### Elemental crystals: density and volume per atom

The 11 elemental crystals in the following table are characterised by their density and volume per atom, each value being the result of a calculation with PBE+D4 in ABINIT.

```
crystal	structure	density (g/cm³)	volume per atom (Å³)
As	Cmce	5.94	20.93
Ga	C2/c	6.44	17.99
Al	hcp	2.81	15.92
Sn	I4/mmm	7.42	26.56
Ga	P2_1/m	6.49	17.85
Sb	P2_1/m	6.98	28.97
Ge	Imma	6.45	18.70
Ir	hcp	22.49	14.19
As	R-3m	5.96	20.89
Ta	hcp	16.26	18.48
Ge	hcp	6.57	18.35
```

If one sets the volume per atom against the density, no consistent pattern emerges for these crystals. The density of a crystal is the mean atomic mass divided by the volume per atom. With the mass in u and the volume in Å³, multiplying this ratio by 1.6605 gives the density in g/cm³. Among these crystals the volume per atom is largest for Sb, at 28.97 Å³, and smallest for Ir, at 14.19 Å³.